The 8 crystals of space group P3m1 in the table are listed with their mean nearest-neighbour distance, minimum direct gap and density. These were obtained from calculations with rev-vdW-DF2 in Quantum ESPRESSO 7.5. The mean atomic mass is not a calculated result. It follows from the formula.

```
crystal  mean nearest-neighbour distance (Å)  minimum direct gap (eV)  density (g/cm³)  mean atomic mass (u)
ScBN2                                   1.82                      2.4             3.76                    21
ZnPb2I6                                 3.13                      1.7             5.94                   138
CaPb2I6                                 3.21                      2.3             5.34                   135
BePbS2                                  2.35                      1.5             5.42                    70
AuBiNF                                  2.21                      0.8             9.79                   110
InBiS2                                  2.69                      1.7             4.38                    97
YAlB2N4                                 1.75                      0.9             4.27                    24
TiSO                                    2.13                      0.6             3.49                    32
```

Highest value of density: AuBiNF, 9.79 g/cm³. Lowest value: TiSO, 3.49 g/cm³. A higher density generally goes with a higher mean atomic mass.

Compare ScBN2 with TiSO: the density is 3.76 g/cm³ and 3.49 g/cm³, so ScBN2 has the higher density. The mean atomic mass of ScBN2 (21 u) is nevertheless lower than that of TiSO (32 u). TiSO has heavier atoms than ScBN2 and is nevertheless less dense. Its atoms take up more room, 15.23 Å³ per atom compared with 9.26 Å³, and since density is mean atomic mass over volume per atom, this is what makes TiSO the less dense crystal. The density is almost equal for CaPb2I6 and BePbS2, at 5.34 g/cm³ and 5.42 g/cm³. Their mean atomic mass differs clearly: 135 u against 70 u.